# Crystals that contain gallium compared by band gaps

We calculated the band gaps for 9 crystals that contain gallium with HSE06@PBE in GPAW 26.7.0, and the results are listed below. A different method, r2SCAN, was used earlier to relax the crystal structures. You do not need a calculation for the mean atomic mass: it comes straight from the formula.

```json
[
  {"crystal": "Ga2CdS4 (I-4)", "band gap (eV)": 3.22, "mean atomic mass (u)": 54.3},
  {"crystal": "AlGa2N3 (Immm)", "band gap (eV)": 2.52, "mean atomic mass (u)": 34.7},
  {"crystal": "AlGa4InN6 (P3m1)", "band gap (eV)": 2.00, "mean atomic mass (u)": 42.1},
  {"crystal": "Al2Ga4As3P3 (Pm)", "band gap (eV)": 1.92, "mean atomic mass (u)": 54.2},
  {"crystal": "Al3GaIn4N8 (P3m1)", "band gap (eV)": 1.56, "mean atomic mass (u)": 45.1},
  {"crystal": "AlGa2As3 (P3m1)", "band gap (eV)": 1.56, "mean atomic mass (u)": 65.2},
  {"crystal": "Al5GaSb6 (Pmm2)", "band gap (eV)": 1.52, "mean atomic mass (u)": 77.9},
  {"crystal": "GaAlSb2 (Cm)", "band gap (eV)": 1.15, "mean atomic mass (u)": 85.1},
  {"crystal": "AlGaSbAs (P3m1)", "band gap (eV)": 0.87, "mean atomic mass (u)": 73.3}
]
```

The mean atomic mass and the band gap tend to move in opposite directions: where the mean atomic mass is higher, the band gap is mostly smaller. The trend is not followed by Ga2CdS4 and AlGa4InN6. The mean atomic mass of Ga2CdS4 is higher (54.3 u, against 42.1 u for AlGa4InN6), while the band gap of Ga2CdS4, at 3.22 eV, is larger than the 2.00 eV of AlGa4InN6. The largest band gap belongs to Ga2CdS4 (3.22 eV), and the smallest to AlGaSbAs (0.87 eV).